Computed shear modulus, mean nearest-neighbour distance and maximum zone-centre phonon frequency without LO shift for a set of crystals that contain gallium

Using tblite, we computed the shear modulus, mean nearest-neighbour distance and maximum zone-centre phonon frequency without LO shift of 11 crystals that contain gallium at the GFN1-xTB level. The results are listed in the table.

| crystal | structure | shear modulus (GPa) | mean nearest-neighbour distance (Å) | max. phonon at Γ, no LO shift (cm⁻¹) |
|---|---|---|---|---|
| Ga5AsP4 | Imm2 | 37.42 | 2.4443 | 337.98 |
| Al4Ga3As7 | R3m | 28.78 | 2.4368 | 362.18 |
| Al2GaP3 | Imm2 | 36.94 | 2.4032 | 385.51 |
| Al2GaAsP2 | Imm2 | 35.65 | 2.3979 | 396.53 |
| Ga5As4N | Imm2 | 32.63 | 2.3226 | 391.26 |
| Ga8As3P5 | Pm | 34.74 | 2.4486 | 325.65 |
| AlGa5As5P | Pm | 28.87 | 2.4586 | 364.34 |
| Ga3BiN4 | Pm | 27.87 | 2.0458 | 532.55 |
| YAl2Ga5O12 | R3 | 27.14 | 1.9116 | 623.47 |
| Ga6As5N | P3m1 | 26.62 | 2.3779 | 436.12 |
| Ga3AlAs4 | P-43m | 24.86 | 2.4527 | 314.06 |

The maximum zone-centre phonon frequency without LO shift and the mean nearest-neighbour distance are inversely correlated: where the maximum zone-centre phonon frequency without LO shift is higher, the mean nearest-neighbour distance is usually smaller. For AlGa5As5P and Ga5AsP4 the trend is reversed: AlGa5As5P has the higher maximum zone-centre phonon frequency without LO shift of the two (364.34 cm⁻¹ against 337.98 cm⁻¹), while its mean nearest-neighbour distance is larger (2.4586 Å against 2.4443 Å).

These results do not indicate whether each crystal can be prepared, and some of the structures exist only on paper.